The table below lists the band gap, formation energy and volume per atom of 15 crystals that contain scandium, which we calculate with PBE in VASP 6.6.1. The column for mean atomic mass comes from the formula alone and not from the calculations.

| crystal | structure | band gap (eV) | formation energy (eV/atom) | mean atomic mass (u) | volume per atom (Å³) |
|---|---|---|---|---|---|
| ScZnAlC2 | P-4m2 | 0.63 | 0.33 | 32.3 | 13.61 |
| ScAl2BSb4 | P3m1 | 0.00 | 0.08 | 74.6 | 28.46 |
| ScNi5 | P6/mmm | 0.00 | -0.29 | 56.4 | 12.90 |
| Sc3CdC | Pm-3m | 0.00 | -0.49 | 51.9 | 19.08 |
| YScIn2N4 | I4/mmm | 0.00 | -0.70 | 52.4 | 13.18 |
| ScRh3B | Pm-3m | 0.00 | -0.75 | 72.9 | 13.98 |
| ScVB4 | Pmmm | 0.00 | -0.80 | 23.2 | 8.82 |
| YSc4GaN6 | P2/m | 0.33 | -1.49 | 35.2 | 11.87 |
| Sr4ScNbS8 | C2/m | 0.27 | -1.70 | 53.2 | 25.52 |
| CsScW2O8 | P-3m1 | 4.03 | -2.55 | 56.1 | 21.20 |
| YScAl2O6 | P3m1 | 2.98 | -2.90 | 28.4 | 11.08 |
| ScTa2AlO8 | I-4 | 3.52 | -2.98 | 46.8 | 10.46 |
| ScNbO4 | Cmc2_1 | 2.95 | -3.00 | 33.6 | 13.06 |
| Sc2TaNbO8 | P2 | 3.61 | -3.16 | 41.0 | 11.94 |
| BaSc2ZrO6 | R32 | 3.04 | -3.18 | 41.4 | 13.63 |

The mean band gap is 3.35 eV among the 6 crystals that contain oxygen and 0.14 eV among the others. The formation energy and the band gap largely run against each other: a higher formation energy usually comes with a smaller band gap. An exception is ScZnAlC2: its formation energy of 0.33 eV/atom is higher than that of ScVB4 (-0.80 eV/atom), while its band gap of 0.63 eV is larger than that of ScVB4 (0.00 eV). CsScW2O8 and ScNbO4 form a further exception: CsScW2O8 has the higher formation energy (-2.55 eV/atom against -3.00 eV/atom), yet its band gap of 4.03 eV is larger than the 2.95 eV of ScNbO4.